Calculated Debye temperature, mean nearest-neighbour distance and longitudinal speed of sound of crystals of space group P3m1

This table collects calculated Debye temperature, mean nearest-neighbour distance and longitudinal speed of sound for 14 crystals of space group P3m1. All values come from PBEsol calculations carried out in the unnamed plane-wave code.

| crystal | elastic Debye temperature (K) | mean nearest-neighbour distance (Å) | longitudinal speed of sound (km/s) |
|---|---|---|---|
| Ga2InBi2P | 180.7 | 2.5937 | 3.25 |
| AlAgTe2 | 185.2 | 2.7278 | 3.59 |
| GaInSb2 | 213.6 | 2.6973 | 3.70 |
| Cd4Hg2SeS5 | 191.3 | 2.5366 | 3.71 |
| GeSn2Se2S | 250.3 | 2.7920 | 3.84 |
| Zn5HgSe2S4 | 277.0 | 2.3500 | 4.49 |
| TiTaMo | 314.1 | 2.7116 | 5.01 |
| Rb2KTa2NbO9 | 347.3 | 2.1052 | 5.31 |
| AlGa3In2P6 | 381.4 | 2.3835 | 5.71 |
| CaZnO2 | 335.3 | 2.0356 | 5.76 |
| Ta3VC2 | 458.4 | 2.1302 | 5.80 |
| TiTa3Al2C2 | 494.0 | 2.3162 | 6.05 |
| TiNb2GeC4 | 411.4 | 2.0327 | 6.59 |
| VMoSi2C4 | 634.0 | 1.9002 | 8.44 |

The mean nearest-neighbour distance is largest for GeSn2Se2S and smallest for VMoSi2C4, the two values being 2.7920 Å and 1.9002 Å. There is a general tendency for the longitudinal speed of sound to be lower in crystals with a larger mean nearest-neighbour distance. The tendency does not hold for GeSn2Se2S and Ga2InBi2P. With a mean nearest-neighbour distance of 2.7920 Å, GeSn2Se2S exceeds Ga2InBi2P (2.5937 Å), while its longitudinal speed of sound of 3.84 km/s is higher than the 3.25 km/s of Ga2InBi2P. Another exception concerns TiTaMo and Cd4Hg2SeS5. Of the two, TiTaMo has the larger mean nearest-neighbour distance, 2.7116 Å as opposed to 2.5366 Å, whereas its longitudinal speed of sound is higher: 5.01 km/s for TiTaMo and 3.71 km/s for Cd4Hg2SeS5.